Listed are 14 films with (010) faces with their minimum direct gap and ionisation energy, each calculated with r2SCAN in VASP.

| crystal | crystal structure | film | minimum direct gap (eV) | ionisation energy (eV) |
|---|---|---|---|---|
| CaCl2(010) | Pnnm | 9.6 Å | 6.0 | 8.121 |
| PbF2(010) | Pnma | 5.8 Å | 4.8 | 6.297 |
| CaH2(010) | Pnma | 3.5 Å | 4.2 | 5.741 |
| V2CdO6(010) | C2/m | 3.6 Å | 2.9 | 7.618 |
| MgPbS2(010) | Pmmn | 11.4 Å | 2.2 | 4.737 |
| TiGeO4(010) | Cmmm | 6.4 Å | 2.2 | 8.215 |
| Si2GeN4(010) | P2_1/m | 5.9 Å | 2.0 | 6.374 |
| GaIn4Sb3As2(010) | Cm | 4.4 Å | 1.7 | 5.123 |
| MgCdHgTe3(010) | Imm2 | 6.9 Å | 1.7 | 5.442 |
| Na3In2CoO6(010) | C2/m | 9.4 Å | 1.2 | 4.086 |
| LuScAlN3(010) | Imm2 | 9.0 Å | 1.0 | 3.639 |
| NaCdSb(010) | Pnma | 4.7 Å | 0.9 | 3.933 |
| AlGa3As3P(010) | Cm | 6.0 Å | 0.8 | 5.453 |
| Ba3P4(010) | Fdd2 | 18.3 Å | 0.6 | 2.871 |

The ionisation energy and the minimum direct gap tend to increase together across the table. The tendency does not hold for TiGeO4(010) and PbF2(010): the ionisation energy of TiGeO4(010) is higher (8.215 eV against 6.297 eV), but its minimum direct gap, 2.2 eV, is smaller than that of PbF2(010), 4.8 eV.